### Results for crystals of space group P-4m2: band gaps

The following table gives calculated values for 6 crystals of space group P-4m2: the band gaps, obtained with PBE in VASP. The structures used here come from an earlier relaxation with PBEsol. The mean atomic mass is not a result of the calculations. It follows directly from the chemical formula.

```
crystal,band gap (eV),mean atomic mass (u)
Al3Ga3Cu2,0.0,52.2
SiGe3,0.3,61.5
HfSnO4,2.0,60.2
Zn6SeS5,2.0,52.6
Ge3C,0.0,57.5
Zn2SeS,1.7,60.4
```

No clear connection between the mean atomic mass and the band gap can be read from this table.

Band gaps calculated with PBE are usually smaller than measured ones.